Listed here are 6 crystals with the rutile structure with their effective electron mass and lattice parameter a, as calculated with r2SCAN+D3(BJ) in GPAW 26.7.0.

| crystal | electron mass (mₑ) | a (Å) |
|---|---|---|
| Na2S | 0.3 | 6.0358 |
| GeO2 | 0.3 | 4.4049 |
| SeI2 | 0.5 | 8.0453 |
| TeBr2 | 0.5 | 8.1003 |
| TeI2 | 0.6 | 8.4797 |
| Cs2S | 0.4 | 7.6214 |

Where one crystal has a larger lattice parameter a than another, its effective electron mass is usually larger too. No crystal here exceeds the lattice parameter a of TeI2, which is 8.4797 Å, and none falls below that of GeO2, which is 4.4049 Å.